# Computed substitution energy and density of states near the Fermi level for point defects in crystals that contain tantalum

The table lists the substitution energy and density of states near the Fermi level of 10 point defects in crystals that contain tantalum. All values were calculated with r2SCAN in VASP.

| crystal | crystal structure | defect | substitution energy (eV) | DOS within 0.4 eV of the Fermi level (states/eV per atom) |
|---|---|---|---|---|
| Ta2NbWMo2 | Cmm2 | Sn-doped, cell of 24 atoms | 0.776 | 0.649 |
| Mg2TaPt3 | P4/mmm | Cd-doped, cell of 24 atoms | 0.999 | 0.408 |
| TiTaSi4 | Amm2 | Zr-doped, cell of 30 atoms | −0.024 | 0.378 |
| TaNbMo2P4 | Amm2 | Hf-doped, cell of 24 atoms | −1.387 | 0.339 |
| Ta2Nb3C5 | R-3m | W-doped, cell of 40 atoms | 1.861 | 0.337 |
| TaNbVN3 | P3m1 | Na-doped, cell of 24 atoms | 4.160 | 0.322 |
| TaNbCN | R-3m | Bi-doped, cell of 32 atoms | 6.964 | 0.286 |
| Hf2Ta3NbC6 | Pm | F-doped, cell of 24 atoms | −1.776 | 0.270 |
| TaNbAsP | Imm2 | Ge-doped, cell of 36 atoms | 1.131 | 0.226 |
| Ta2NbN3 | Amm2 | O-doped, cell of 30 atoms | −0.719 | 0.091 |

The substitution energy and the density of states near the Fermi level show no clear relation in this table. The substitution energy ranges from −1.776 eV for F-doped Hf2Ta3NbC6 to 6.964 eV for Bi-doped TaNbCN. The mean substitution energy is 3.468 eV over the 3 crystals that contain nitrogen and 0.226 eV over the remaining ones. All defects are neutral, and their energies refer to exchange of atoms with the pure elements.